Table of formation energy and static permittivity for crystals that contain fluorine

For 6 crystals that contain fluorine, the formation energy and static permittivity were calculated with LDA, using the unnamed plane-wave code, and are collected in the following table.

```json
[
  {"crystal": "CaSiF6", "structure": "Fm-3m", "formation energy (eV/atom)": -3.76, "static relative permittivity": 4.3},
  {"crystal": "CaSnF6", "structure": "Fm-3m", "formation energy (eV/atom)": -3.25, "static relative permittivity": 4.7},
  {"crystal": "CaHfF6", "structure": "Fm-3m", "formation energy (eV/atom)": -4.05, "static relative permittivity": 5.5},
  {"crystal": "CaZrF6", "structure": "Fm-3m", "formation energy (eV/atom)": -4.03, "static relative permittivity": 5.7},
  {"crystal": "CaTiF6", "structure": "Fm-3m", "formation energy (eV/atom)": -3.85, "static relative permittivity": 6.2},
  {"crystal": "CaF2", "structure": "fluorite", "formation energy (eV/atom)": -4.22, "static relative permittivity": 7.3}
]
```

Where the formation energy is higher, the static permittivity is mostly lower. Against this tendency, CaTiF6 has a higher formation energy than CaHfF6 (-3.85 eV/atom against -4.05 eV/atom) and still a higher static permittivity (6.2 against 5.5). The formation energy is highest for CaSnF6 (-3.25 eV/atom) and lowest for CaF2 (-4.22 eV/atom). When one element is exchanged for heavier members of the same group, as in CaTiF6 -3.85 eV/atom, CaZrF6 -4.03 eV/atom, CaHfF6 -4.05 eV/atom, the formation energy falls at each step.